Calculated values of density and mean nearest-neighbour distance for crystals of three elements

Using VASP 6.6.1, PBE calculations were carried out for 13 crystals of three elements. The table holds their calculated density and mean nearest-neighbour distance. The mean atomic masses were derived from the formulas alone.

| crystal | structure | mean atomic mass (u) | density (g/cm³) | mean nearest-neighbour distance (Å) |
|---|---|---|---|---|
| Pb4Sb2O | I4/mmm | 155.47 | 8.9 | 2.77 |
| Ga2TeS | R-3m | 74.78 | 5.6 | 2.76 |
| Zn5Hg3Te8 | P3m1 | 121.84 | 6.3 | 2.71 |
| TlSnF3 | cubic perovskite | 76.02 | 6.0 | 2.55 |
| Pd2SiGe | Pmn2_1 | 78.39 | 8.2 | 2.50 |
| TiNiSi | P4/nmm | 44.88 | 5.5 | 2.44 |
| VCrS4 | Cmmm | 38.53 | 3.6 | 2.31 |
| Hf3NbN4 | C2/c | 85.55 | 12.4 | 2.23 |
| Mn3Co3S8 | R-3m | 42.72 | 4.6 | 2.20 |
| HfTeO4 | Cmmm | 61.68 | 7.5 | 2.12 |
| ZrNbO4 | P2_12_12 | 41.35 | 5.5 | 2.01 |
| NaMo3O9 | P6/mmm | 34.99 | 4.1 | 1.98 |
| Cr2MoO9 | P-3m1 | 28.66 | 3.8 | 1.82 |

The highest density in the table belonged to Hf3NbN4 (12.4 g/cm³), the lowest to VCrS4 (3.6 g/cm³). Crystals with a higher density mostly had a higher mean atomic mass as well.

Against this, Pd2SiGe had a higher density than Zn5Hg3Te8 (8.2 g/cm³ and 6.3 g/cm³), while its mean atomic mass was lower (78.39 u and 121.84 u). Although its atoms were heavier on average, Zn5Hg3Te8 had the lower density of the two. This followed from its larger volume per atom (32.17 Å³ for Zn5Hg3Te8, 15.81 Å³ for Pd2SiGe), since density is mean atomic mass over volume per atom. HfTeO4 and TlSnF3 did not follow the tendency either. Although HfTeO4 had the higher density, 7.5 g/cm³ to 6.0 g/cm³, its mean atomic mass of 61.68 u was lower than the 76.02 u found for TlSnF3. TlSnF3 was less dense than HfTeO4 even though its atoms were heavier. The reason was that they took up more room, with a volume per atom of 20.94 Å³ against 13.69 Å³. Density is the mean atomic mass divided by the volume per atom, so the extra room more than offset the heavier atoms. The mean density was 4.6 g/cm³ for the 3 crystals that contain sulfur and 6.8 g/cm³ for all other entries.